## Lattice parameter c and minimum direct gap in crystals of space group R-3c, computed values

Calculated values only: lattice parameter c and minimum direct gap of 7 crystals of space group R-3c, obtained with VASP at the SCAN level. Unlike the other columns, the mean atomic mass needs no calculation, only the formula.

| crystal | mean atomic mass (u) | c (Å) | minimum direct gap (eV) |
|---|---|---|---|
| MgCO3 | 16.9 | 14.8190 | 6.341 |
| NaNO3 | 17.0 | 15.9626 | 3.796 |
| Al2O3 | 20.4 | 12.9624 | 7.191 |
| ZnCO3 | 25.1 | 14.8398 | 5.276 |
| Ga2O3 | 37.5 | 13.4726 | 3.657 |
| In2O3 | 55.5 | 14.5774 | 1.752 |
| Cs6Br4O | 103.0 | 17.4575 | 2.242 |

In general, the mean atomic mass falls as the minimum direct gap rises, with a few departures. Al2O3 and MgCO3 go against this: Al2O3 has the larger minimum direct gap (7.191 eV against 6.341 eV), yet its mean atomic mass is higher, 20.4 u against 16.9 u.